## Values of density of states near the Fermi level, net spin moment per atom and work function in films that contain vanadium

The density of states near the Fermi level, net spin moment per atom and work function in this table rest on calculations with WC in SIESTA and cover 7 films that contain vanadium. Before these calculations, a relaxation with PBEsol fixed the crystal structures.

| crystal | crystal structure | film | DOS within 0.2 eV of the Fermi level (states/eV per atom) | net moment per atom (μB) | work function (eV) |
|---|---|---|---|---|---|
| VO2(100) | – | 11 Å, O at the surface | 0.4 | 0.332 | 5.733 |
| VAlCo2(110) | Heusler | 6.0 Å | 1.0 | 0.024 | 4.555 |
| TiVO4(100) | P-42_1m | 4.6 Å | 0.4 | 0.164 | 5.082 |
| V2FeRu(110) | P4/mmm | 8.3 Å | 1.1 | 0.120 | 4.452 |
| V5Se2O8(100) | – | 11 Å, Se at the surface | 0.5 | 0.346 | 5.310 |
| HfVO4(100) | P-42_1m | 4.7 Å | 0.5 | 0.167 | 4.650 |
| V5S2O8(100) | – | 11 Å, S at the surface | 0.4 | 0.329 | 5.829 |

V5Se2O8(100) shows the largest net spin moment per atom in the table, at 0.346 μB, while VAlCo2(110) shows the smallest net spin moment per atom, at 0.024 μB. In most pairs of crystals, the one with the larger work function also has the larger net spin moment per atom. V5S2O8(100) runs against this trend. Its work function is larger than that of V5Se2O8(100) (5.829 eV against 5.310 eV), yet its net spin moment per atom is smaller (0.329 μB against 0.346 μB).